Calculated values of band gap and electron affinity for 12 films with (11-20) faces are collected in the table. All calculations used HSE06 and were run in the unnamed plane-wave code. The calculations rest on structures relaxed earlier with PBEsol.

```
crystal             crystal structure             film  band gap (eV)  electron affinity (eV)
AlInSbAs(11-20)                  P3m1            8.6 Å           1.83                    3.60
Y2ScGaN4(11-20)                   R3m            4.9 Å           1.65                    2.10
CsVBr3(11-20)                P6_3/mmc           14.9 Å           2.54                    2.23
Gd2O3(11-20)                    P-3m1            5.6 Å           3.01                    1.33
Al2SbP(11-20)                     R3m           18.5 Å           0.88                    4.22
Si2Ge(11-20)                     P3m1  3.9 Å, H-capped           2.85                    2.62
ZnHgTeSe(11-20)                   R3m            8.6 Å           1.73                    4.05
Mg2ZnO3(11-20)                  P-3m1            7.5 Å           2.70                    2.76
Cs2TiBr3Cl3(11-20)                R3m            7.4 Å           3.13                    4.16
MgZn4Se4S(11-20)                  R3m            6.0 Å           3.14                    3.24
MgZnSe2(11-20)                    R3m           10.2 Å           3.22                    3.30
SrCdSnH2(11-20)                  P3m1           11.9 Å           0.69                    3.77
```

Across the table, the electron affinity varies without evident dependence on the band gap. Among these crystals, the electron affinity is largest for Al2SbP(11-20) (4.22 eV) and smallest for Gd2O3(11-20) (1.33 eV).